Distance to the site's neighbours, change in volume per atom and maximum gap near the Fermi level across point defects in crystals that contain tellurium

The following table collects calculated values of the distance to the site's neighbours, change in volume per atom and maximum gap near the Fermi level for 9 point defects in crystals that contain tellurium. Each value was obtained with r2SCAN+D3(BJ), as implemented in VASP.

| crystal | crystal structure | defect | mean distance to neighbours (Å) | change in volume (%) | max. gap near the Fermi level (eV) |
|---|---|---|---|---|---|
| WMoTeS3 | P3m1 | Se-doped, cell of 24 atoms | 2.54 | 1.10 | 0.605 |
| BiSbTe2Se | C2/m | 12.5% Br | 3.08 | 0.70 | 0.220 |
| Sb2Te2Se | R3m | Pb-doped, cell of 35 atoms | 3.13 | 0.37 | 0.505 |
| Mo4TeSe3S4 | Pm | 12.5% Nb | 2.47 | 0.28 | 0.598 |
| As2Te3 | P-1 | P-doped, cell of 50 atoms | 2.57 | -0.20 | 0.588 |
| Cd3HgTe4 | R3m | Se-doped, cell of 32 atoms | 2.69 | -1.20 | 0.519 |
| Sb2Te3 | R-3m | 7.14% Mg | 2.98 | -1.32 | 0.535 |
| Bi2Te3 | R-3m | Sb-doped, cell of 35 atoms | 3.02 | -1.51 | 0.550 |
| InTe | R3m | As-doped, cell of 28 atoms | 2.62 | -2.33 | 0.490 |

The maximum gap near the Fermi level and the distance to the site's neighbours tend to move in opposite directions. The tendency does not hold for Sb-doped Bi2Te3 and As-doped InTe. Of the two, Sb-doped Bi2Te3 has the larger maximum gap near the Fermi level, at 0.550 eV compared with 0.490 eV. Its distance to the site's neighbours, however, is larger: 3.02 Å compared with 2.62 Å.